### Distance to the site's neighbours and change in volume per atom of point defects in crystals that contain zinc

Listed here are 12 point defects in crystals that contain zinc with their distance to the site's neighbours and change in volume per atom, calculated at the PBEsol level using VASP.

```
crystal    crystal structure                      defect  mean distance to neighbours (Å)  change in volume (%)
Zn3HgTe4                P3m1                    8.33% Al                            2.679                   1.2
MgZn2CdS4               Amm2  In-doped, cell of 32 atoms                            2.608                   1.8
ZnCu               CsCl type  Mg-doped, cell of 32 atoms                            2.594                   1.2
Zn2CdTeS2               P3m1   P-doped, cell of 36 atoms                            2.406                  -0.8
Zn6TeSeS4                 R3  Al-doped, cell of 24 atoms                            2.386                   1.5
Zn3CdHgS5                R3m                    11.1% Ga                            2.364                   1.6
MgZnCd2S4               P3m1  Cu-doped, cell of 32 atoms                            2.332                  -0.9
ZnTe             zinc blende   P-doped, cell of 32 atoms                            2.310                  -2.5
Mg3Zn2O5                C2/m  Ag-doped, cell of 30 atoms                            2.259                   2.1
Mg4ZnO5                 Immm  In-doped, cell of 50 atoms                            2.208                   2.7
Mg6ZnO7                 R-3m                     14.3% N                            2.202                   1.8
MgZn2O3                I-4m2  Cu-doped, cell of 30 atoms                            1.979                  -0.3
```

Among these crystals, the change in volume per atom reaches its maximum of 2.7 % for In-doped Mg4ZnO5 and its minimum of -2.5 % for P-doped ZnTe. I find no clear connection between the distance to the site's neighbours and the change in volume per atom of these crystals.